Minimum direct gaps in a set of crystals of two elements

For 15 crystals of two elements, the table gives the minimum direct gaps. These values come from calculations with PBE, carried out in GPAW 26.7.0 with local orbitals. Before these calculations, the structures had been relaxed with a different method, r2SCAN. The mean atomic mass comes straight from the formula and is not an outcome of the calculations.

```
crystal	structure	mean atomic mass (u)	minimum direct gap (eV)
MgC2	I4/mmm	16	3.68
SiC	P6_3mc	20	3.43
CaC2	I4/mmm	21	2.42
SrC2	I4/mmm	37	2.50
GeC	wurtzite	42	3.00
GeC	zinc blende	42	3.53
SiGe2	P3m1	58	0.80
SiGe3	Imm2	61	0.21
AlSb	wurtzite	74	1.05
AlSb	zinc blende	74	1.49
Ru2Ge3	P-4c2	84	0.34
BaSe	rock salt	108	2.17
Os2Ge3	P-4c2	120	0.87
PbSe	rock salt	143	0.42
PbTe	rock salt	167	0.86
```

- If we compare the mean atomic mass with the minimum direct gap, the one generally rises as the other falls, though not in every case.
- The tendency does not always hold. For BaSe the mean atomic mass is 108 u, for SiGe2 it is 58 u. The minimum direct gap of BaSe is 2.17 eV, which is larger than the 0.80 eV of SiGe2.
- With one element exchanged for its heavier group partner each time, the minimum direct gap changes without a consistent direction: MgC2 3.68 eV, CaC2 2.42 eV, SrC2 2.50 eV.
- Grouping by whether they contain carbon, we find a mean minimum direct gap of 3.09 eV for the 6 that do and 0.91 eV for those that do not.
- Of all the crystals listed, MgC2 has the largest minimum direct gap (3.68 eV) and SiGe3 the smallest (0.21 eV).